The data cover 11 films with (110) faces. Their mean nearest-neighbour distance and surface energy were computed in the unnamed code at the PBEsol level.

| crystal | crystal structure | film | mean nearest-neighbour distance (Å) | surface energy (J/m²) |
|---|---|---|---|---|
| MgF2(110) | rutile | 13.1 Å | 1.9571 | 0.65 |
| RuO2(110) | rutile | 9.5 Å | 1.9133 | 1.36 |
| PtSi(110) | Pnma | 9.1 Å | 2.3678 | 1.68 |
| TiSi(110) | Pnma | 6.3 Å | 2.4206 | 2.11 |
| Nb8Sn(110) | I4/mmm | 13.9 Å | 2.7768 | 2.72 |
| TiAlCoRu(110) | F-43m | 10.4 Å | 2.4814 | 2.75 |
| Al5Co2NiIr2(110) | P2/m | 10.6 Å | 2.4325 | 2.79 |
| BaB6(110) | Pm-3m | 12.0 Å | 1.8970 | 2.83 |
| Ta2CN(110) | Cmc2_1 | 4.1 Å | 2.0828 | 2.95 |
| Fe(110) | bcc | 9.9 Å | 2.4053 | 2.96 |
| MnFe3(110) | P4/mmm | 7.8 Å | 2.3827 | 3.05 |

- MnFe3(110) has the highest surface energy, with 3.05 J/m². MgF2(110) has the lowest, with 0.65 J/m².
- These data show no clear dependence of the mean nearest-neighbour distance on the surface energy.
- Al5Co2NiIr2(110) and BaB6(110) have nearly the same surface energy, at 2.79 J/m² and 2.83 J/m². Their values of the mean nearest-neighbour distance differ clearly, at 2.4325 Å and 1.8970 Å.